Listed here are 9 films that contain phosphorus with their surface energy and mean nearest-neighbour distance. I obtained every value from PET-MAD-S 1.6 calculations run in UPET.

```
crystal,crystal structure,film,surface energy (J/m²),mean nearest-neighbour distance (Å)
AlBPN(010),Cm,4.6 Å,1.064,1.71
Ca2P(11-20),R-3m,10.4 Å,0.816,2.76
AlGaIn2P4(010),Cm,8.0 Å,0.788,2.39
Ga3In2P5(010),Cm,4.0 Å,0.637,2.34
Pb2PF(11-20),R-3m,8.3 Å,0.339,2.50
In2SbP(11-20),R3m,4.4 Å,0.428,2.58
TaPO5(100),P4/nmm,6.5 Å,1.294,1.62
AlGa2As2P(010),Imm2,8.0 Å,0.774,2.39
GaP(110),zinc blende,7.7 Å,0.867,2.33
```

The mean nearest-neighbour distance ranges from 1.62 Å for TaPO5(100) to 2.76 Å for Ca2P(11-20). Crystals with a larger mean nearest-neighbour distance mostly have a lower surface energy. The tendency does not hold for Ca2P(11-20) and Ga3In2P5(010). Although Ca2P(11-20) has the larger mean nearest-neighbour distance, 2.76 Å compared with 2.34 Å, its surface energy of 0.816 J/m² is higher than the 0.637 J/m² of Ga3In2P5(010).